**Crystals that contain oxygen and their calculated Young's modulus, density and bulk modulus**

The entries in the table are the Young's modulus, density and bulk modulus of 14 crystals that contain oxygen, computed with PBE in the unnamed plane-wave code. The column with the mean atomic mass is taken from the formula of each crystal rather than computed.

\begin{tabular}{lrrrrr}
\hline
crystal & structure & Young's modulus (GPa) & density (g/cm³) & mean atomic mass (u) & bulk modulus (GPa) \\
\hline
YTaO4 & C2/c & 175.1 & 7.37 & 56 & 146.28 \\
Ba2TiPbO6 & Fm-3m & 194.3 & 7.15 & 63 & 130.58 \\
Zn3CdO4 & Pm-3m & 143.2 & 6.93 & 47 & 151.44 \\
Ba2TiRuO6 & P4/mmm & 232.6 & 6.65 & 52 & 156.38 \\
GeSnO4 & I4\_1/a & 116.4 & 6.53 & 43 & 158.24 \\
Ga2InCuO4 & P-6m2 & 164.8 & 6.45 & 48 & 135.83 \\
Ba2SbPO6 & Fm-3m & 172.3 & 6.43 & 52 & 137.09 \\
YCoO3 & Pnma & 241.2 & 6.21 & 39 & 196.85 \\
Sr2HfTiO6 & Amm2 & 179.7 & 6.12 & 50 & 129.10 \\
InHO & Fddd & 134.9 & 5.92 & 44 & 105.36 \\
Ag2ReTcO8 & I-4 & 12.7 & 5.86 & 52 & 29.28 \\
CdCO3 & R-3c & 85.4 & 4.77 & 34 & 89.31 \\
Mg3CuO4 & P2/m & 198.8 & 4.32 & 25 & 153.71 \\
ScB3O6 & C2 & 65.4 & 2.42 & 17 & 85.26 \\
\hline
\end{tabular}

As a rule, though not always, a crystal with a higher Young's modulus also has a higher bulk modulus. The trend does not hold for Ba2TiPbO6 and GeSnO4. With 194.3 GPa, Ba2TiPbO6 has the higher Young's modulus (against 116.4 GPa for GeSnO4), but its bulk modulus is lower: 130.58 GPa against 158.24 GPa. With PBE, calculated volumes usually come out slightly too large, and the densities correspondingly slightly too low.